Distance to the site's neighbours and maximum gap near the Fermi level for a set of phosphorus-doped crystals

Here you will find 8 phosphorus-doped crystals with their distance to the site's neighbours and maximum gap near the Fermi level, each value calculated using r2SCAN as implemented in the unnamed plane-wave code.

| crystal | crystal structure | defect | mean distance to neighbours (Å) | max. gap near the Fermi level (eV) |
|---|---|---|---|---|
| HfTiSe2S2 | – | P-doped, sheet, cell of 36 atoms | 2.4901 | 0.3 |
| Pb3SeS2 | P-1 | P-doped, cell of 36 atoms | 2.9160 | 0.6 |
| Sn3TeSe8 | – | P-doped, sheet, cell of 36 atoms | 2.5812 | 0.6 |
| CdHgS2 | Pna2_1 | P-doped, cell of 32 atoms | 2.4745 | 0.6 |
| SiGe | P1 | P-doped, cell of 48 atoms | 2.3606 | 0.7 |
| Zr2SN2 | P6_3/mmc | P-doped, cell of 40 atoms | 2.9914 | 0.8 |
| ZnMoO4 | P2/c | P-doped, cell of 48 atoms | 2.1281 | 1.1 |
| Sr2SnO4 | Cmce | P-doped, cell of 28 atoms | 2.5170 | 1.4 |

Of all entries, P-doped Sr2SnO4 has the largest maximum gap near the Fermi level (1.4 eV) and P-doped HfTiSe2S2 has the smallest maximum gap near the Fermi level (0.3 eV). In this table the distance to the site's neighbours and the maximum gap near the Fermi level show no clear relation to each other.